The values in the table are not measured but calculated: formation energy and Fermi velocity for 8 crystals of space group I-4m2, obtained with PBE in Quantum ESPRESSO. Keep in mind that the mean atomic mass needs no calculation of this kind, since the formula alone fixes it.

<table>
<tr><th>crystal</th><th>formation energy (eV/atom)</th><th>mean Fermi velocity (×10⁵ m/s)</th><th>mean atomic mass (u)</th></tr>
<tr><td>InPb</td><td>0.1085</td><td>9.92</td><td>161</td></tr>
<tr><td>GePb</td><td>0.2937</td><td>11.17</td><td>140</td></tr>
<tr><td>InSb</td><td>0.0007</td><td>11.51</td><td>118</td></tr>
<tr><td>SiPb</td><td>0.5623</td><td>11.44</td><td>118</td></tr>
<tr><td>NiPtSi</td><td>-0.5899</td><td>5.50</td><td>94</td></tr>
<tr><td>TiAl2Ir</td><td>-0.6546</td><td>4.34</td><td>74</td></tr>
<tr><td>SiSn</td><td>0.3673</td><td>12.20</td><td>73</td></tr>
<tr><td>Fe2CoNi</td><td>-0.0166</td><td>3.02</td><td>57</td></tr>
</table>

Looking down the formation energy column, the largest value belongs to SiPb (0.5623 eV/atom) and the smallest to TiAl2Ir (-0.6546 eV/atom). If we order the crystals by Fermi velocity, the formation energy mostly increases along the list as well. A case that runs against it is InSb, whose Fermi velocity of 11.51 ×10⁵ m/s exceeds the 11.17 ×10⁵ m/s of GePb, while its formation energy of 0.0007 eV/atom is lower than the value for GePb, 0.2937 eV/atom.